Results for films that contain indium: band gap and electron affinity

This table holds calculated band gap and electron affinity for 8 films that contain indium. The calculations were done in the unnamed code at the r2SCAN+rVV10 level. The calculations used structures that had first been relaxed with PBEsol.

```
crystal	crystal structure	film	band gap (eV)	electron affinity (eV)
AlInCu2O4(10-10)	P-3m1	13.3 Å	0.6	4.27
La2ScInO6(010)	P2_1/c	8.8 Å	3.2	2.71
In3AsPN(11-20)	P3m1	6.0 Å	0.7	4.48
GaIn3AsN3(11-20)	P3m1	5.4 Å	0.2	4.70
AlInAsP(11-20)	R3m	4.1 Å	2.2	3.62
AlIn4As2P3(11-20)	R3m	6.2 Å	0.8	4.65
AlIn2Cu3O6(100)	C2/m	5.1 Å	1.3	4.29
AlGaInSb2P(110)	C222_1	17.2 Å	1.0	3.73
```

In most cases, the crystals with a larger electron affinity are those with a smaller band gap. One exception is AlIn4As2P3(11-20). Its electron affinity is larger than that of AlInCu2O4(10-10) (4.65 eV against 4.27 eV), and still its band gap, at 0.8 eV, is larger than that of AlInCu2O4(10-10), at 0.6 eV.